**Table: shear modulus, Debye temperature and bulk modulus for crystals of three elements**

Here we have 7 crystals of three elements. For each one the table gives the shear modulus, Debye temperature and bulk modulus. These are calculated values, from rev-vdW-DF2 runs in Quantum ESPRESSO.

| crystal | structure | shear modulus (GPa) | elastic Debye temperature (K) | bulk modulus (GPa) |
|---|---|---|---|---|
| AlBN2 | Cm | 95.5 | 898.88 | 215.0 |
| AlBN2 | Pm | 77.9 | 814.27 | 136.9 |
| KZnF3 | cubic perovskite | 36.2 | 421.90 | 77.5 |
| KCdF3 | cubic perovskite | 21.8 | 301.79 | 60.1 |
| Ge2TeS | R3m | 24.8 | 247.87 | 39.4 |
| Sb2TeSe2 | C2/m | 21.6 | 203.01 | 34.1 |
| HgGeSe | P3m1 | 6.6 | 106.10 | 20.2 |

Try ranking the rows. By Debye temperature or by bulk modulus, the sequence is identical. Not one crystal changes place. Which crystal has the highest Debye temperature? It is AlBN2 (Cm), at 898.88 K. The lowest belongs to HgGeSe, at 106.10 K.